Point defects in crystals that contain sulfur, calculated distance to the site's neighbours and change in volume per atom

The table lists distance to the site's neighbours and change in volume per atom for 16 point defects in crystals that contain sulfur, calculated with CHGNet 0.3.0 in the chgnet package.

| crystal | crystal structure | defect | mean distance to neighbours (Å) | change in volume (%) |
|---|---|---|---|---|
| CuS | P6_3/mmc | 16.7% N | 2.0573 | -7.64 |
| Zr2CS | P6_3/mmc | 12.5% N | 2.5112 | -2.43 |
| SrS | rock salt | F-doped, cell of 32 atoms | 2.9883 | -1.90 |
| Cd4Se3S | R3m | Zn-doped, cell of 32 atoms | 2.4533 | -1.54 |
| MgCdHg3S5 | Imm2 | 6.67% Ag | 2.5553 | -0.43 |
| AgGaS2 | I-42d | Al-doped, cell of 64 atoms | 2.2865 | -0.19 |
| Cd5Te2Se2S | R3m | 16.7% Sb | 2.7962 | -0.17 |
| AlGaS3 | C2/m | 16.7% Ge | 2.3419 | 0.34 |
| MgIn2S4 | spinel | Se-doped, cell of 28 atoms | 2.7078 | 0.86 |
| ZnS | P6_3mc | Cd-doped, cell of 48 atoms | 2.5056 | 1.07 |
| Mg2ZnCdS2O2 | Pm | 25% N | 2.0272 | 1.20 |
| FePS | P2_1/c | 12.5% Si | 2.3176 | 1.23 |
| Cu2ZnSnS4 | I-42m | 12.5% Mn | 2.4282 | 1.40 |
| Cu2SiS3 | Cmc2_1 | Cd-doped, cell of 36 atoms | 2.5476 | 2.29 |
| Cd6SeS5 | P3m1 | 20% As | 2.6878 | 3.07 |
| Na6S2ClO8F | Fm-3m | Sr-doped, cell of 36 atoms | 2.4887 | 3.57 |

Of all crystals here, F-doped SrS has the largest distance to the site's neighbours and Mg2ZnCdS2O2 with 25% N the smallest. Here the distance to the site's neighbours says little about the change in volume per atom.